Survey of films that contain tin: work function, surface energy and density of states near the Fermi level

For 17 films that contain tin, the work function, surface energy and density of states near the Fermi level were calculated with PBEsol, using Quantum ESPRESSO 7.5. The table collects the results.

<table>
<tr><th>crystal</th><th>crystal structure</th><th>film</th><th>work function (eV)</th><th>surface energy (J/m²)</th><th>DOS within 0.2 eV of the Fermi level (states/eV per atom)</th></tr>
<tr><td>TiCo2Sn(110)</td><td>Heusler</td><td>6.4 Å</td><td>4.42</td><td>1.81</td><td>0.674</td></tr>
<tr><td>Ni3Sn4(110)</td><td>C2/m</td><td>7.6 Å</td><td>4.54</td><td>1.27</td><td>0.651</td></tr>
<tr><td>CoCuSn2(11-20)</td><td>P-3m1</td><td>4.0 Å</td><td>4.48</td><td>1.26</td><td>0.898</td></tr>
<tr><td>RhSn(001)</td><td>P2_13</td><td>10.3 Å</td><td>4.47</td><td>1.22</td><td>0.538</td></tr>
<tr><td>Cu2PdSn(010)</td><td>P2_1/m</td><td>4.4 Å</td><td>4.62</td><td>1.15</td><td>0.526</td></tr>
<tr><td>RuSn2(101)</td><td>I4/mcm</td><td>8.5 Å</td><td>4.50</td><td>1.12</td><td>0.683</td></tr>
<tr><td>CuPtSn2(010)</td><td>Pnnm</td><td>10.5 Å</td><td>4.48</td><td>1.06</td><td>0.565</td></tr>
<tr><td>CaMnSn(100)</td><td>P4/nmm</td><td>4.4 Å</td><td>3.22</td><td>0.96</td><td>1.156</td></tr>
<tr><td>Si4Ge2SnC3(11-20)</td><td>P3m1</td><td>5.2 Å</td><td>4.68</td><td>0.94</td><td>0.281</td></tr>
<tr><td>SrSnP(001)</td><td>P4/nmm</td><td>8.9 Å</td><td>4.59</td><td>0.88</td><td>0.482</td></tr>
<tr><td>CuAg2Sn(100)</td><td>Pmn2_1</td><td>6.9 Å</td><td>4.55</td><td>0.85</td><td>0.323</td></tr>
<tr><td>PtSn2(111)</td><td>fluorite</td><td>3.7 Å</td><td>4.12</td><td>0.75</td><td>0.715</td></tr>
<tr><td>AuSn(10-10)</td><td>NiAs type</td><td>11.3 Å</td><td>4.34</td><td>0.72</td><td>0.492</td></tr>
<tr><td>SnPb(001)</td><td>Pmma</td><td>13.4 Å</td><td>4.18</td><td>0.68</td><td>0.713</td></tr>
<tr><td>LiMgSn(110)</td><td>half-Heusler</td><td>6.7 Å</td><td>3.47</td><td>0.62</td><td>0.649</td></tr>
<tr><td>In3AuSn(010)</td><td>Cm</td><td>3.5 Å</td><td>3.95</td><td>0.56</td><td>0.738</td></tr>
<tr><td>CuSnO2(100)</td><td>P4/nmm</td><td>7.7 Å</td><td>4.61</td><td>0.51</td><td>0.382</td></tr>
</table>

The surface energy does not follow the work function in any clear way within this set. Of all entries, TiCo2Sn(110) shows the highest surface energy and CuSnO2(100) the lowest surface energy. TiCo2Sn(110) and RhSn(001) have nearly the same work function, 4.42 eV and 4.47 eV, but clearly different surface energies: 1.81 J/m² and 1.22 J/m².